Here we have 12 point defects in crystals that contain hafnium. For each one the table gives the substitution energy and maximum gap near the Fermi level. These are calculated values, from PBEsol runs in SIESTA.

| crystal | crystal structure | defect | substitution energy (eV) | max. gap near the Fermi level (eV) |
|---|---|---|---|---|
| Zr2HfSiO8 | I-4 | Ga-doped, cell of 48 atoms | 4.7 | 4.055 |
| ZrHfS4 | P2_1/m | Sb-doped, cell of 24 atoms | 5.1 | 0.692 |
| HfTiO4 | P2_1/m | N-doped, cell of 48 atoms | 4.8 | 1.595 |
| ZrHf3O8 | Pmm2 | Ti-doped, cell of 24 atoms | 1.6 | 3.319 |
| HfO2 | I4_1/amd | Nb-doped, −0.5% biaxial strain in the (001) plane, cell of 30 atoms | 3.8 | 3.686 |
| ZrHfGe2O8 | I-4 | Sb-doped, cell of 24 atoms | 2.8 | 2.034 |
| Sr2ZrHfO6 | I4/m | Y-doped, cell of 30 atoms | 1.6 | 4.009 |
| HfGe2N4 | Cc | C-doped, cell of 28 atoms | 2.8 | 0.967 |
| Hf2GeO6 | C222 | B-doped, cell of 36 atoms | −0.4 | 3.883 |
| Hf2SiSnO8 | I-4m2 | Ge-doped, cell of 48 atoms | −1.8 | 3.555 |
| ZrHfSi2O8 | I-4m2 | Ge-doped, cell of 48 atoms | 4.0 | 4.564 |
| Hf2SN2 | P6_3/mmc | P-doped, cell of 30 atoms | 2.7 | 0.689 |

Now compare maximum gap near the Fermi level and substitution energy. In this table there is no clear relation between them. Compare Ga-doped Zr2HfSiO8 and Y-doped Sr2ZrHfO6. Their maximum gap near the Fermi level is nearly the same: 4.055 eV and 4.009 eV. Their substitution energy is clearly not: 4.7 eV and 1.6 eV. These are neutral defects. Their energies are given for atoms exchanged with the pure elements.